A table of density of states near the Fermi level and work function for films with (010) faces

Here we look at 14 films with (010) faces. For each one, the table gives the density of states near the Fermi level and work function, calculated with LDA using SIESTA 5.4.2. The crystal structures used here were relaxed beforehand with a different method, PBEsol.

| crystal | crystal structure | film | DOS within 0.2 eV of the Fermi level (states/eV per atom) | work function (eV) |
|---|---|---|---|---|
| CoNiRu(010) | Imm2 | 5.3 Å | 1.8 | 5.0 |
| Ti9Se2(010) | Pbam | 23.0 Å | 1.2 | 3.6 |
| HfTiGe2(010) | Amm2 | 3.8 Å | 1.2 | 4.1 |
| Ta3CN2(010) | Amm2 | 4.6 Å | 1.1 | 4.4 |
| CrMo(010) | Cmmm | 10.7 Å | 1.0 | 4.5 |
| HfTiN2(010) | C2/m | 4.6 Å | 0.6 | 3.3 |
| TiAl4Ni(010) | Amm2 | 7.8 Å | 0.6 | 4.2 |
| ScGe(010) | Cmcm | 10.0 Å | 0.6 | 2.7 |
| AlIn3Pt2(010) | Cmmm | 12.5 Å | 0.5 | 4.5 |
| NiPtSiGe(010) | Pmc2_1 | 11.8 Å | 0.5 | 4.8 |
| HfTiSiGe(010) | Pm | 16.5 Å | 0.5 | 3.8 |
| TiAl2(010) | Cmmm | 6.0 Å | 0.4 | 4.2 |
| Ni2SiGe(010) | P2_1/m | 10.1 Å | 0.4 | 4.7 |
| Al2SbAs(010) | Cm | 7.9 Å | 0.4 | 4.5 |

The crystal with the largest work function is CoNiRu(010) (5.0 eV), and the one with the smallest work function is ScGe(010) (2.7 eV). In this table, the work function and the density of states near the Fermi level do not seem to be related in any clear way. On average, the work function is 4.7 eV for the 4 crystals that contain nickel and 4.0 eV for all the others.